# Point defects in crystals that contain nitrogen: calculated change in volume per atom, distance to the site's neighbours and density of states near the Fermi level

We begin with a table of 14 point defects in crystals that contain nitrogen. It shows the change in volume per atom, distance to the site's neighbours and density of states near the Fermi level of each crystal, calculated in VASP with PBEsol.

| crystal | crystal structure | defect | change in volume (%) | mean distance to neighbours (Å) | DOS within 0.4 eV of the Fermi level (states/eV per atom) |
|---|---|---|---|---|---|
| AlWN2 | P3m1 | 25% Co | -0.9 | 1.847 | 0.485 |
| TiN | I4/mmm | 12.5% C, −0.75% biaxial strain in the (001) plane | 0.3 | 2.083 | 0.370 |
| CrMoN2 | P6_3/mmc | 12.5% Ti | -0.4 | 2.140 | 0.576 |
| VN | NiAs type | 5.56% S | 2.9 | 2.205 | 0.471 |
| Nb2MoN3 | P-6m2 | B-doped, cell of 24 atoms | 0.9 | 2.218 | 0.191 |
| ZrNb2CN2 | Immm | Sc-doped, cell of 30 atoms | -0.5 | 2.225 | 0.387 |
| Zr5HfN6 | C2/m | 8.33% C | 0.7 | 2.268 | 0.310 |
| HfN | rock salt | 6.25% Sn | 1.7 | 2.296 | 0.299 |
| TiTaCN | R3m | 14.3% P | 3.7 | 2.356 | 0.337 |
| NbN | WC type | 5.56% Bi | 2.2 | 2.416 | 0.128 |
| W3Mo5N8 | P-6m2 | 12.5% P | 4.8 | 2.440 | 0.423 |
| B7P2N5 | R3m | 25% Te | 6.3 | 2.629 | 0.094 |
| Sr2N | R-3m | 25% B | 6.2 | 2.751 | 0.673 |
| Ta3Nb3CN5 | P4mm | 10% Se | 13.6 | 2.837 | 0.415 |

Broadly speaking, the distance to the site's neighbours increases with the change in volume per atom in this set, so that a larger change in volume per atom generally means a larger distance to the site's neighbours. The trend does not hold for VN with 5.56% S and Zr5HfN6 with 8.33% C. Although the change in volume per atom of VN with 5.56% S is larger (2.9 % compared with 0.7 %), its distance to the site's neighbours of 2.205 Å is smaller than the 2.268 Å of Zr5HfN6 with 8.33% C. A further exception concerns TiN with 12.5% C and Sc-doped ZrNb2CN2: TiN with 12.5% C has the larger change in volume per atom (0.3 % against -0.5 %), yet its distance to the site's neighbours is smaller than that of Sc-doped ZrNb2CN2 (2.083 Å against 2.225 Å). The distance to the site's neighbours ranges from 1.847 Å for AlWN2 with 25% Co to 2.837 Å for Ta3Nb3CN5 with 10% Se.